We calculated the formation energy and net spin moment per atom of 11 crystals that contain gold. The method was PBE. The calculations ran in CP2K. The mean atomic mass was not calculated. It is taken from the formula.

```
crystal        structure  formation energy (eV/atom)  net moment per atom (μB)  mean atomic mass (u)
V2MnAuO7              C2                      -1.794                     0.364                    42
ScCrAu2O4          P-3m1                      -1.758                     0.375                    69
Cs2MnAuCl6         P-3m1                      -1.307                     0.401                    73
CrAuS2              R-3m                      -0.599                     0.750                    78
CrAuS2             P-3m1                      -0.299                     0.755                    78
CrAuSe2            P-3m1                      -0.224                     0.777                   102
Mn2NiAuAs2           R3m                      -0.154                     1.498                    86
MnAuSn      half-Heusler                      -0.130                     1.377                   124
MnAuSi      half-Heusler                      -0.064                     1.337                    93
Ni3Au         Cu3Au type                       0.076                     0.428                    93
Mn2NiAuPb2           R3m                       0.096                     1.337                   130
```

Crystals with a larger net spin moment per atom mostly have a higher mean atomic mass as well. An exception is Mn2NiAuAs2. Its net spin moment per atom of 1.498 μB is larger than the 0.777 μB of CrAuSe2. Its mean atomic mass of 86 u is lower than the 102 u of CrAuSe2.